**A table of iodine-doped crystals with their substitution energy and maximum gap near the Fermi level**

Below are 7 iodine-doped crystals. Their substitution energy and maximum gap near the Fermi level come from HSE06 calculations carried out in the unnamed plane-wave code.

| crystal | crystal structure | defect | substitution energy (eV) | max. gap near the Fermi level (eV) |
|---|---|---|---|---|
| CdSe | rock salt | I-doped, cell of 32 atoms | 0.272 | 0.21 |
| GeSe2 | I-42d | I-doped, cell of 48 atoms | 1.301 | 1.42 |
| Mg2GaCuSe4 | I-42m | I-doped, cell of 40 atoms | 1.802 | 1.48 |
| Mg2Zn2HgSe5 | I-4m2 | I-doped, cell of 50 atoms | 1.876 | 1.66 |
| BaScCuSe3 | Cmcm | I-doped, cell of 36 atoms | 1.977 | 1.52 |
| MgSe | wurtzite | I-doped, cell of 72 atoms | 2.683 | 3.47 |
| Zn5Be2Se3S4 | R3m | I-doped, cell of 42 atoms | 3.171 | 2.38 |

The highest substitution energy belongs to I-doped Zn5Be2Se3S4, at 3.171 eV. The lowest belongs to I-doped CdSe, at 0.272 eV. The maximum gap near the Fermi level and the substitution energy tend to rise together: a larger maximum gap near the Fermi level usually means a higher substitution energy. For I-doped Mg2Zn2HgSe5 and I-doped BaScCuSe3, the maximum gap near the Fermi level is 1.66 eV and 1.52 eV, and the substitution energy is 1.876 eV and 1.977 eV. Here the crystal with the larger maximum gap near the Fermi level has the lower substitution energy, against the tendency.

The defects are neutral, and their energies refer to atoms exchanged with the pure elements.